### Band gap, bulk modulus and lattice parameter a of crystals of space group P-43m that contain sulfur

Calculated with LDA in SIESTA 5.4.2, the band gap, bulk modulus and lattice parameter a of 7 crystals of space group P-43m that contain sulfur are summarized in the following table.

```
crystal  band gap (eV)  bulk modulus (GPa)   a (Å)
Na7LiS4           2.66                  34  6.3332
Tl4SnS4           0.71                  40  6.2788
Li3TaS4           3.04                  11  5.9153
TaAu3S4           0.76                  43  5.8253
ZnCd3S4           1.37                  73  5.6284
Zn3CuS4           0.00                  88  5.2759
ZnCu3S4           0.00                  97  5.1627
```

Averaged over the 3 crystals that contain zinc, the band gap is 0.46 eV. The remaining ones average 1.79 eV. A higher bulk modulus mostly goes together with a smaller band gap. One departure from this trend involves ZnCd3S4 and Tl4SnS4: although the bulk modulus of ZnCd3S4 is higher (73 GPa versus 40 GPa), its band gap, 1.37 eV, is larger than that of Tl4SnS4, 0.71 eV.